The table below lists the calculated formation energy and mean nearest-neighbour distance of 14 crystals that contain sulfur, obtained with PBEsol in SIESTA. The mean atomic mass is not a calculated result but follows directly from the chemical formula.

```
crystal,mean atomic mass (u),formation energy (eV/atom),mean nearest-neighbour distance (Å)
In4SeC2S (I-4),74.29,0.163,2.3058
AsS (rock salt),53.49,-0.010,2.6635
In2Cu2Te3S (C2),96.45,-0.225,2.4510
Zn4Pb4Te5S3 (P3m1),114.03,-0.280,2.6826
Zn3TeS2 (I-4m2),64.64,-0.534,2.4083
Zn4TeS3 (P3m1),60.66,-0.621,2.3683
TiSnS4 (I-4),49.14,-0.738,2.2971
ZnS (wurtzite),48.72,-0.904,2.3133
AlW3MoS8 (R3m),71.61,-0.977,2.3230
NaLiNb2S6 (R3),40.81,-1.023,2.3813
Na2SrGeS4 (I-42m),41.81,-1.299,2.4569
Ti2S3O (Amm2),34.65,-1.787,2.1700
LuTiSO6 (P312),38.99,-2.421,1.8455
Ti2SO3 (Amm2),29.30,-2.665,2.0229
```

Looking down the table, the crystals with a higher formation energy mostly show a higher mean atomic mass as well. Not every crystal follows this pattern. Compare AsS and AlW3MoS8, whose formation energy values are −0.010 eV/atom and −0.977 eV/atom, respectively. Although the formation energy of AsS is higher, its mean atomic mass (53.49 u) is lower than that of AlW3MoS8 (71.61 u). Splitting the table helps here: the 3 crystals that contain oxygen average −2.291 eV/atom in formation energy, the remaining ones −0.586 eV/atom.